# Results for crystals that contain tin: band gaps

We calculated the band gaps of 10 crystals that contain tin with HSEsol, using VASP, and the results are given below. Before these calculations, the crystal structures were relaxed with r2SCAN+D3(BJ). The mean atomic mass followed directly from the chemical formula.

```
crystal     structure  band gap (eV)  mean atomic mass (u)
VSnSe4           P2/m            0.0                 80.92
CaHg2SnO5        P3m1            0.3                 71.11
MgCdSnO3         P4mm            0.5                 50.57
Hg2GeSnO5        P3m1            0.0                 74.72
ZnSnN2         Pna2_1            1.4                 53.03
ZnCdSnO3         P4mm            0.6                 57.42
Sn3Se4S2         P3m1            1.3                 81.79
ZrSn3Se8        P-3m1            0.7                 89.93
Mg2CdSn5O8         Pm            0.7                 55.16
ZnSn3O4          Pmm2            0.9                 60.69
```

The band gap and the mean atomic mass did not appear to be related in any clear way here.